**Calculated band gaps of crystals of space group Pnma that contain sulfur**

For 6 crystals of space group Pnma that contain sulfur I ran rVV10 calculations in VASP. The table shows the resulting band gaps. The mean atomic mass in the table is taken from the formula and is not a calculation result.

```
crystal	band gap (eV)	mean atomic mass (u)
WS2	0.0	82.7
SnS	1.0	75.4
Sb2S3	1.2	67.9
GeS	1.3	52.3
SnSO4	3.6	35.8
H4CSN2	3.1	9.5
```

The band gap ranges from 0.0 eV for WS2 up to 3.6 eV for SnSO4. As a rough trend, the entries with a larger band gap have a lower mean atomic mass. I'd point to SnSO4 and H4CSN2 as one exception. The band gap is 3.6 eV for SnSO4 and 3.1 eV for H4CSN2, while the mean atomic mass is 35.8 u for SnSO4 and 9.5 u for H4CSN2, so the mean atomic mass of SnSO4 is higher despite its larger band gap.